Table: work function, density of states near the Fermi level and mean nearest-neighbour distance for films with (111) faces

Here we have 11 films with (111) faces. For each one the table gives the work function, density of states near the Fermi level and mean nearest-neighbour distance. These are calculated values, from PBEsol runs in VASP 6.6.1.

```json
[
  {"crystal": "Pr(111)", "crystal structure": "fcc", "film": "5.2 Å", "work function (eV)": 3.4, "DOS within 0.2 eV of the Fermi level (states/eV per atom)": 6.800, "mean nearest-neighbour distance (Å)": 3.1772},
  {"crystal": "Sc5Al6In9(111)", "crystal structure": "–", "film": "13 Å, Al at the surface", "work function (eV)": 4.2, "DOS within 0.2 eV of the Fermi level (states/eV per atom)": 0.516, "mean nearest-neighbour distance (Å)": 3.0481},
  {"crystal": "Au(111)", "crystal structure": "–", "film": "7 Å, Au at the surface", "work function (eV)": 5.3, "DOS within 0.2 eV of the Fermi level (states/eV per atom)": 0.317, "mean nearest-neighbour distance (Å)": 2.8828},
  {"crystal": "Ta(111)", "crystal structure": "–", "film": "13 Å, Ta at the surface", "work function (eV)": 3.9, "DOS within 0.2 eV of the Fermi level (states/eV per atom)": 1.294, "mean nearest-neighbour distance (Å)": 2.7369},
  {"crystal": "Nb(111)", "crystal structure": "–", "film": "8 Å, Nb at the surface", "work function (eV)": 3.8, "DOS within 0.2 eV of the Fermi level (states/eV per atom)": 1.294, "mean nearest-neighbour distance (Å)": 2.6730},
  {"crystal": "TiPt3(111)", "crystal structure": "–", "film": "9 Å, Pt at the surface", "work function (eV)": 5.4, "DOS within 0.2 eV of the Fermi level (states/eV per atom)": 0.495, "mean nearest-neighbour distance (Å)": 2.6258},
  {"crystal": "Mo(111)", "crystal structure": "bcc", "film": "8.1 Å", "work function (eV)": 4.1, "DOS within 0.2 eV of the Fermi level (states/eV per atom)": 0.722, "mean nearest-neighbour distance (Å)": 2.5611},
  {"crystal": "Al2Pt(111)", "crystal structure": "antifluorite", "film": "17.0 Å", "work function (eV)": 4.2, "DOS within 0.2 eV of the Fermi level (states/eV per atom)": 0.416, "mean nearest-neighbour distance (Å)": 2.5259},
  {"crystal": "Ti2V7(111)", "crystal structure": "–", "film": "8 Å, Ti at the surface", "work function (eV)": 3.2, "DOS within 0.2 eV of the Fermi level (states/eV per atom)": 1.521, "mean nearest-neighbour distance (Å)": 2.4844},
  {"crystal": "Ni3Ge(111)", "crystal structure": "Cu3Au type", "film": "10.2 Å", "work function (eV)": 5.0, "DOS within 0.2 eV of the Fermi level (states/eV per atom)": 1.121, "mean nearest-neighbour distance (Å)": 2.4683},
  {"crystal": "CoAu(111)", "crystal structure": "–", "film": "8 Å, Au at the surface", "work function (eV)": 5.1, "DOS within 0.2 eV of the Fermi level (states/eV per atom)": 0.418, "mean nearest-neighbour distance (Å)": 2.4033}
]
```

Now compare density of states near the Fermi level and work function. Crystals with a higher density of states near the Fermi level mostly have a smaller work function. This is a tendency, not a strict rule. Not every pair follows the trend. For TiPt3(111) the density of states near the Fermi level is 0.495 states/eV per atom and the work function is 5.4 eV. For Al2Pt(111) they are 0.416 states/eV per atom and 4.2 eV. So TiPt3(111) has the higher density of states near the Fermi level, but its work function is larger.